## Table of ionisation energy and maximum atomic spin moment, single layers

Calculated values of ionisation energy and maximum atomic spin moment follow for 11 single layers. Method: HSE06. Program: Quantum ESPRESSO. The crystal structures were relaxed beforehand with PBEsol.

| crystal | ionisation energy (eV) | max. spin moment of an atom (μB) |
|---|---|---|
| CrBr2Cl | 7.617 | 2.805 |
| ScFeCl6 | 8.725 | 4.078 |
| TiCrCl6 | 6.662 | 2.797 |
| MnCdBr2Cl2 | 7.579 | 4.487 |
| CrBr3 | 7.408 | 2.915 |
| CrCoS2Br2 | 6.639 | 2.798 |
| NiBr2 | 7.068 | 1.519 |
| CrI3 | 6.519 | 3.155 |
| CrFeBr6 | 7.668 | 4.032 |
| CrIBr2 | 7.043 | 2.967 |
| CrCl3 | 8.229 | 2.750 |

The maximum atomic spin moment ranges from 1.519 μB for NiBr2 to 4.487 μB for MnCdBr2Cl2. There is no clear trend between the ionisation energy and the maximum atomic spin moment here. NiBr2 and CrIBr2 have nearly the same ionisation energy (7.068 eV and 7.043 eV). Their maximum atomic spin moment differs clearly: 1.519 μB against 2.967 μB.